## Calculated density, elastic constant C13, volume per atom and longitudinal speed of sound of crystals that contain tellurium

This table gives density, elastic constant C13, volume per atom and longitudinal speed of sound for 12 crystals that contain tellurium, all values calculated with PBEsol in GPAW.

| crystal | structure | density (g/cm³) | C13 (GPa) | volume per atom (Å³) | longitudinal speed of sound (km/s) |
|---|---|---|---|---|---|
| Hg4TeS3 | P3m1 | 7.7 | 39.1 | 27.67 | 3.04 |
| HgPb2TeS2 | P3m1 | 7.4 | 7.7 | 29.98 | 2.26 |
| MgHg2Te2S | P3m1 | 6.4 | 30.7 | 30.75 | 3.08 |
| WTeO6 | P4mm | 6.2 | 55.8 | 13.54 | 7.63 |
| Ga2Te5 | I4/m | 6.1 | 9.5 | 30.02 | 2.84 |
| RbBiTe2 | P6_3/mmc | 6.1 | 18.7 | 37.64 | 2.79 |
| Cs2HgSnTe4 | I-42m | 6.0 | 7.7 | 37.95 | 2.10 |
| Zn2CdTe2Se | I-4m2 | 5.8 | 42.8 | 27.75 | 3.70 |
| Na2Ag2TeSe | P4mm | 5.6 | 27.7 | 22.95 | 3.18 |
| Zn4TeSeS2 | P3m1 | 5.0 | 38.5 | 22.02 | 4.56 |
| Mg2HgTe2S | P3m1 | 5.0 | 28.1 | 29.92 | 3.47 |
| Zn4TeS3 | P3m1 | 4.7 | 40.5 | 21.21 | 4.80 |

- For the 3 crystals that contain zinc, the mean elastic constant C13 is 40.6 GPa, against 25.0 GPa for the others.
- The elastic constant C13 broadly follows the longitudinal speed of sound: crystals whose longitudinal speed of sound is higher mostly have a higher elastic constant C13.
- Mg2HgTe2S departs from this: its longitudinal speed of sound is higher than that of Hg4TeS3 (3.47 km/s against 3.04 km/s), yet its elastic constant C13 is lower (28.1 GPa against 39.1 GPa).